Density of states near the Fermi level and work function in a set of films with (10-10) faces

This table gathers calculated density of states near the Fermi level and work function for 15 films with (10-10) faces. The calculations were done in SIESTA 5.4.2 with revPBE. The crystal structures had been relaxed with PBEsol before these calculations.

\begin{tabular}{lrrrr}
\hline
crystal & crystal structure & film & DOS within 0.2 eV of the Fermi level (states/eV per atom) & work function (eV) \\
\hline
AlCo(10-10) & R-3m & 6.2 Å & 0.95 & 3.996 \\
IrMo(10-10) & R-3m & 4.7 Å & 0.90 & 4.266 \\
AuPd(10-10) & R-3m & 5.7 Å & 0.88 & 4.979 \\
Al5Ru3Ge(10-10) & – & 15 Å, Ge at the surface & 0.60 & 4.260 \\
Nb2N(10-10) & P-31m & 18.2 Å & 0.57 & 3.224 \\
CrTe(10-10) & NiAs type & 10.5 Å & 0.51 & 4.290 \\
HfTa2C3(10-10) & P-3m1 & 5.5 Å & 0.51 & 4.064 \\
Al2CuIr(10-10) & P6\_3mc & 7.2 Å & 0.49 & 3.819 \\
TiMoN2(10-10) & P-3m1 & 9.8 Å & 0.47 & 3.778 \\
Ta3Ru2N5(10-10) & – & 8 Å, Ru at the surface & 0.45 & 4.332 \\
Mg5In(10-10) & P-62m & 19.2 Å & 0.41 & 2.846 \\
Ti3CN2(10-10) & P-3m1 & 7.8 Å & 0.40 & 3.427 \\
Ta2NbC3(10-10) & P-3m1 & 5.4 Å & 0.34 & 3.847 \\
AlCu(10-10) & R-3m & 6.4 Å & 0.31 & 4.043 \\
Pd2Si(10-10) & P-62m & 16.8 Å & 0.23 & 4.439 \\
\hline
\end{tabular}

Knowing the density of states near the Fermi level of a crystal here tells us little about its work function. The density of states near the Fermi level spans from 0.23 states/eV per atom for Pd2Si(10-10) to 0.95 states/eV per atom for AlCo(10-10).